For 9 crystals of two elements I calculated the formation energy, heat capacity at 300 K and entropy at 298 K with PBEsol, running the calculations in Quantum ESPRESSO 7.5. The results are in the table that follows.

```
crystal,formation energy (eV/atom),isobaric heat capacity at 300 K (J/(K·mol of atoms)),entropy at 298 K (J/(K·mol of atoms))
BaH2 (Pnma),-0.544,15.4,19.2
ZrB2 (P6/mmm),-1.084,16.1,11.6
OsO2 (rutile),-0.990,18.2,17.3
SiGe (zinc blende),0.017,21.6,25.5
ZrAl3 (Cu3Au type),-0.487,23.0,25.0
LiI (zinc blende),-1.381,23.4,41.1
TaW7 (Im-3m),-0.055,24.1,32.5
HfRu (CsCl type),-0.774,24.1,33.9
TaRh3 (Cu3Au type),-0.629,24.2,31.7
```

As far as this table goes, the heat capacity at 300 K does not follow the formation energy in any recognisable way.